For 13 crystals that contain caesium, the table gives the band gap and volume per atom. These are calculated values, obtained with HSE06 in VASP. The mean atomic mass in the table is taken from the formula, not from the calculations.

| crystal | structure | mean atomic mass (u) | band gap (eV) | volume per atom (Å³) |
|---|---|---|---|---|
| CsBaI3 | Cmcm | 130.19 | 4.764 | 53.873 |
| Cs4Pb4I9Br3 | Pm | 137.11 | 3.252 | 45.757 |
| CsCaI3 | Cmcm | 110.74 | 4.624 | 45.581 |
| CsPbIBr2 | Pmn2_1 | 125.36 | 3.566 | 42.672 |
| Cs3RbPb4Br12 | Im-3m | 113.59 | 2.335 | 42.258 |
| CsRbPb2Br6 | P4/mmm | 111.22 | 2.329 | 42.154 |
| CsRb3Pb4Br12 | Im-3m | 108.85 | 2.323 | 42.045 |
| Cs2Rb2Br2O | I4/mmm | 87.51 | 1.485 | 41.707 |
| Cs2AgBiBr6 | Fm-3m | 106.21 | 2.232 | 37.166 |
| Cs2AgBiCl6 | Fm-3m | 79.54 | 2.941 | 32.296 |
| CsNa2As | Heusler | 63.45 | 1.187 | 28.793 |
| CsNa2P | Heusler | 52.47 | 1.596 | 27.153 |
| CsCdF3 | cubic perovskite | 60.46 | 5.331 | 18.433 |

- The largest volume per atom in the table belongs to CsBaI3, at 53.873 Å³. At the other end, CsCdF3 has the smallest volume per atom, at 18.433 Å³.
- Crystals with a higher mean atomic mass tend to have a larger volume per atom as well, though the trend has exceptions.
- A case that breaks the pattern is Cs3RbPb4Br12. Its mean atomic mass of 113.59 u is higher than the 110.74 u of CsCaI3, and yet its volume per atom, at 42.258 Å³, is smaller than the 45.581 Å³ of CsCaI3.